Included here are 6 crystals of space group I4/mmm, each with its maximum zone-centre phonon frequency without LO shift, Fermi velocity and minimum optical phonon frequency. The calculations were carried out in CP2K at the LDA level.

```
crystal  max. phonon at Γ, no LO shift (cm⁻¹)  mean Fermi velocity (×10⁵ m/s)  min. optical phonon at Γ (cm⁻¹)
TiAl3                                     358                           4.772                            202.8
Al3In                                     250                          14.280                            119.0
Ti2Ag                                     303                           3.383                            133.1
MnSi2                                     505                           4.031                            281.9
Cr2Tl                                     339                           3.088                            123.0
YC2                                      1689                           9.773                            355.0
```

The highest Fermi velocity in the table belongs to Al3In (14.280 ×10⁵ m/s), and the lowest to Cr2Tl (3.088 ×10⁵ m/s). Sorting by minimum optical phonon frequency does not bring the values of Fermi velocity into any recognisable order.